Maximum shift of a host atom and outward shift of the neighbours of point defects in crystals that contain silicon

Calculated maximum shift of a host atom and outward shift of the neighbours are given for 16 point defects in crystals that contain silicon. The calculations were done with r2SCAN in the unnamed code.

| crystal | crystal structure | defect | max. shift of a host atom (Å) | mean outward shift of neighbours (Å) |
|---|---|---|---|---|
| Si2GeSnC2 | I-4m2 | Ge-on-Sn antisite, cell of 30 atoms | 0.15 | −0.150 |
| Ti2IrMoSi4 | Pm | Ir-on-Mo antisite, cell of 32 atoms | 0.17 | −0.056 |
| NiPdSi | P-62m | Si vacancy (next to 6 Ni and 3 Pd), cell of 26 atoms | 0.05 | −0.040 |
| Pt8Si5Ge3 | Pm | Ge-on-Si antisite (site 2 of 4), cell of 32 atoms | 0.10 | 0.051 |
| YPt2Si2 | P4/nmm | Pt-on-Y antisite, cell of 30 atoms | 0.33 | −0.004 |
| Si5Ge3SnC3 | Cm | Ge vacancy (site 2 of 3), cell of 23 atoms | 2.16 | −0.563 |
| In2SiGeO7 | Cm | O vacancy (site 2 of 5), cell of 32 atoms | 0.70 | −0.161 |
| Si3C | Imm2 | C vacancy, cell of 39 atoms | 1.24 | −0.182 |
| SiGe2Pb | P3m1 | Si-on-Ge antisite (next to 1 Pb and 3 Si), cell of 32 atoms | 0.05 | −0.038 |
| SiGe4 | Imm2 | Si vacancy, cell of 29 atoms | 1.91 | −0.517 |
| LaSi2 | I4_1/amd | Si vacancy, cell of 29 atoms | 0.09 | −0.082 |
| SiGe | P2_1 | Si vacancy (site 7 of 8), cell of 31 atoms | 0.35 | −0.179 |
| ZrSi2 | Cmcm | Zr vacancy, cell of 53 atoms | 0.19 | −0.122 |
| Ti4Ni3PtSi4 | Pm | Ni vacancy (site 1 of 3), cell of 23 atoms | 0.15 | −0.129 |
| Si9C | R3m | Si vacancy (site 3 of 9), cell of 39 atoms | 0.34 | −0.024 |
| ZrTiSi4 | F222 | Si vacancy (next to 9 Si, 2 Ti and 3 Zr), cell of 35 atoms | 0.11 | −0.010 |

The outward shift of the neighbours ranges from −0.563 Å for the Ge vacancy in Si5Ge3SnC3 to 0.051 Å for the Ge-on-Si antisite in Pt8Si5Ge3. When the crystals are compared, a larger outward shift of the neighbours is usually matched by a smaller maximum shift of a host atom. Against this tendency, the maximum shift of a host atom of the Pt-on-Y antisite in YPt2Si2 (0.33 Å) is larger than that of the Si vacancy in LaSi2 (0.09 Å), although the Pt-on-Y antisite in YPt2Si2 has a larger outward shift of the neighbours (−0.004 Å against −0.082 Å). Of these crystals, 7 contain germanium. Their mean outward shift of the neighbours is −0.222 Å. For the others, it is −0.072 Å.